### Calculated volume per atom, formation energy and band gap of crystals that contain sulfur

The table lists the volume per atom, formation energy and band gap of 11 crystals that contain sulfur, calculated with PBEsol in Quantum ESPRESSO.

```
crystal      structure  volume per atom (Å³)  formation energy (eV/atom)  band gap (eV)
LiLaSO          P4/nmm                  17.1                     -2.5295           3.07
Sc2CuSO3         P-6m2                  14.3                     -2.1989           0.00
Sc4SeS3          Pm-3m                  17.7                     -1.9152           0.00
ScInSeS            R3m                  22.9                     -1.2544           0.00
Mg3ZnS4         P4/mmm                  17.0                     -1.2541           0.99
Mg3CdSe2S2        Cmm2                  24.8                     -1.1280           2.09
Be3CdSeS3         P3m1                  17.2                     -0.8332           2.06
Zn3CdSeS3          R3m                  21.3                     -0.7204           1.42
Al2SeS          Pmn2_1                  24.2                     -0.7002           1.68
MgCu2SiSe3S         Cm                  20.6                     -0.5707           0.99
Tl3AsS3            R3m                  25.5                     -0.2921           0.67
```

The volume per atom mostly rises with the formation energy: a higher formation energy tends to come with a larger volume per atom. Compare MgCu2SiSe3S and Mg3CdSe2S2: the formation energy is -0.5707 eV/atom against -1.1280 eV/atom, so higher for MgCu2SiSe3S, but the volume per atom of MgCu2SiSe3S, 20.6 Å³, is smaller than the 24.8 Å³ of Mg3CdSe2S2. ScInSeS and Mg3ZnS4 have nearly the same formation energy (-1.2544 eV/atom, -1.2541 eV/atom) but clearly different volumes per atom (22.9 Å³, 17.0 Å³).